The electron affinity and minimum direct gap of films with (110) faces from calculation

The following table gives 20 films with (110) faces together with their electron affinity and minimum direct gap, as obtained from HSE06@PBE calculations run in GPAW. Before these calculations, the structures had been relaxed with another method, PBEsol.

| crystal | crystal structure | film | electron affinity (eV) | minimum direct gap (eV) |
|---|---|---|---|---|
| RbH(110) | rock salt | 16.8 Å | 0.772 | 3.5 |
| KF(110) | rock salt | 9.4 Å | 0.772 | 6.6 |
| Cs2RbI3(110) | I4/mmm | 15.1 Å | 1.312 | 4.8 |
| SrSe(110) | rock salt | 19.7 Å | 1.992 | 2.8 |
| SnC(110) | zinc blende | 7.1 Å, H-capped | 2.120 | 3.0 |
| NaLiAl2Se4(110) | C222_1 | 13.2 Å | 2.677 | 3.4 |
| Rb2Tl3I5(110) | – | 15 Å, Rb at the surface | 2.744 | 2.8 |
| MgZnO2(110) | – | 8 Å, Zn at the surface | 2.892 | 4.3 |
| SiC(110) | zinc blende | 10.8 Å, H-capped | 2.943 | 2.8 |
| LuNbO4(110) | I4_1/amd | 7.6 Å | 3.084 | 5.6 |
| SiSn(110) | zinc blende | 12.7 Å, H-capped | 3.248 | 1.5 |
| ZnS(110) | zinc blende | 11.4 Å | 3.274 | 3.6 |
| ZnCdTe2(110) | – | 9 Å, Te at the surface | 3.303 | 2.4 |
| ZnSe(110) | zinc blende | 11.9 Å | 3.602 | 2.7 |
| GaAs(110) | zinc blende | 18.1 Å | 3.800 | 1.5 |
| InAlN2(110) | I-42d | 10.0 Å | 4.061 | 2.3 |
| GeSe2(110) | I-42d | 8.1 Å | 4.295 | 2.4 |
| LiAsSe2(110) | C2/m | 10.8 Å | 4.451 | 0.9 |
| BP(110) | zinc blende | 9.6 Å | 4.794 | 2.3 |
| GeO2(110) | C222_1 | 13.2 Å | 5.905 | 2.4 |

At one end of the range is KF(110), whose minimum direct gap is largest in the table at 6.6 eV, and at the other end is LiAsSe2(110), whose minimum direct gap is smallest, at 0.9 eV. The minimum direct gap runs against the electron affinity here. In most pairs of crystals, the one with the larger electron affinity has the smaller minimum direct gap. Not every pair follows this pattern. Compare LuNbO4(110) and SrSe(110): LuNbO4(110) has the larger electron affinity, 3.084 eV to 1.992 eV, and still its minimum direct gap, 5.6 eV, is larger than the 2.8 eV of SrSe(110).